## Results for point defects in crystals that contain oxygen: gap between filled and empty levels, maximum shift of a host atom and outward shift of the neighbours

The table lists gap between filled and empty levels, maximum shift of a host atom and outward shift of the neighbours for 9 point defects in crystals that contain oxygen, calculated with PBEsol in Quantum ESPRESSO.

<table>
<tr><th>crystal</th><th>crystal structure</th><th>defect</th><th>gap between filled and empty levels (eV)</th><th>max. shift of a host atom (Å)</th><th>mean outward shift of neighbours (Å)</th></tr>
<tr><td>SnO2</td><td>rutile</td><td>Sn vacancy, cell of 23 atoms</td><td>0.00</td><td>0.10</td><td>0.085</td></tr>
<tr><td>YPO4</td><td>I4_1/amd</td><td>Y vacancy, cell of 35 atoms</td><td>0.00</td><td>0.09</td><td>0.068</td></tr>
<tr><td>La4Se3O4</td><td>Amm2</td><td>La vacancy (site 2 of 3), cell of 32 atoms</td><td>0.00</td><td>0.43</td><td>0.351</td></tr>
<tr><td>Li7NbO6</td><td>R3</td><td>Li vacancy (site 2 of 3), cell of 27 atoms</td><td>0.00</td><td>0.39</td><td>0.151</td></tr>
<tr><td>TiSi3O8</td><td>Cmmm</td><td>O vacancy (site 2 of 3), cell of 23 atoms</td><td>0.78</td><td>0.28</td><td>−0.061</td></tr>
<tr><td>Ba2HfO4</td><td>I4/mmm</td><td>O vacancy (next to 2 Hf), cell of 34 atoms</td><td>0.86</td><td>0.04</td><td>−0.004</td></tr>
<tr><td>MgZn2O3</td><td>P-3m1</td><td>Mg-on-Zn antisite, +3% biaxial strain in the (0001) plane, cell of 24 atoms</td><td>1.87</td><td>0.03</td><td>−0.016</td></tr>
<tr><td>Si3GeO8</td><td>C2/m</td><td>O vacancy (site 3 of 3), cell of 35 atoms</td><td>3.90</td><td>0.63</td><td>−0.140</td></tr>
<tr><td>CsP2H5O8</td><td>P-1</td><td>O vacancy (site 7 of 8), cell of 31 atoms</td><td>5.52</td><td>1.14</td><td>−1.096</td></tr>
</table>

Where the outward shift of the neighbours is larger, the gap between filled and empty levels is usually smaller. One case against the tendency is the O vacancy in Ba2HfO4 versus the O vacancy in TiSi3O8: outward shift of the neighbours −0.004 Å against −0.061 Å, but gap between filled and empty levels 0.86 eV against 0.78 eV, so the gap between filled and empty levels of the O vacancy in Ba2HfO4 is larger.